Below are calculated values of minimum optical phonon frequency, maximum zone-centre phonon frequency without LO shift and mean nearest-neighbour distance for 9 crystals that contain hafnium. All calculations used PBE in SIESTA 5.4.2.

```
crystal     structure  min. optical phonon at Γ (cm⁻¹)  max. phonon at Γ, no LO shift (cm⁻¹)  mean nearest-neighbour distance (Å)
HfTiO4          I-4m2                           -148.5                                   663                                1.999
HfBrCl         P4/nmm                            -81.8                                   252                                2.755
Hf2GeO6          C222                            -60.4                                   958                                1.847
Hf3Zn            Pmm2                             54.6                                   152                                3.007
HfSnO4          P-4m2                             82.6                                   658                                2.070
HfN         NiAs type                            121.3                                   631                                2.280
MgHfO3            R32                            139.0                                   675                                2.072
Hf2Ni    antifluorite                            150.8                                   189                                2.678
HfPtGe   half-Heusler                            167.0                                   191                                2.679
```

The mean nearest-neighbour distance and the maximum zone-centre phonon frequency without LO shift tend to move in opposite directions. Where the mean nearest-neighbour distance is larger, the maximum zone-centre phonon frequency without LO shift is mostly lower. HfBrCl departs from the tendency relative to Hf2Ni: a larger mean nearest-neighbour distance (2.755 Å against 2.678 Å) with a higher maximum zone-centre phonon frequency without LO shift (252 cm⁻¹ against 189 cm⁻¹). Phonon frequencies listed as negative are imaginary. A structure with any such frequency is not stable in this form.